Crystals of three elements: band gaps

For 7 crystals of three elements, band gaps were calculated with PBE+D3(BJ) using PySCF 2.15.1. The results are given below. The crystal structures were relaxed with r2SCAN+D3(BJ) beforehand. The mean atomic mass is not a calculated result. It follows from the chemical formula.

| crystal | mean atomic mass (u) | band gap (eV) |
|---|---|---|
| InTeI (P2_1/c) | 123 | 1.7 |
| Bi5Sb3Se12 (Pm) | 118 | 0.9 |
| Sb4Se3S3 (P2_1/m) | 82 | 0.8 |
| SnSeS (P2_1/m) | 77 | 0.8 |
| AlGaTe2 (P3m1) | 88 | 0.6 |
| Sb4Te3S3 (P2_1/m) | 97 | 0.3 |
| ZnSnO2 (Pm) | 54 | 0.2 |

InTeI has the largest band gap, at 1.7 eV. ZnSnO2 has the smallest, at 0.2 eV. Where the band gap is larger, the mean atomic mass is usually higher too. The tendency does not hold for SnSeS compared with Sb4Te3S3. With band gap values of 0.8 eV and 0.3 eV, their mean atomic masses are 77 u and 97 u, so the mean atomic mass of SnSeS is lower.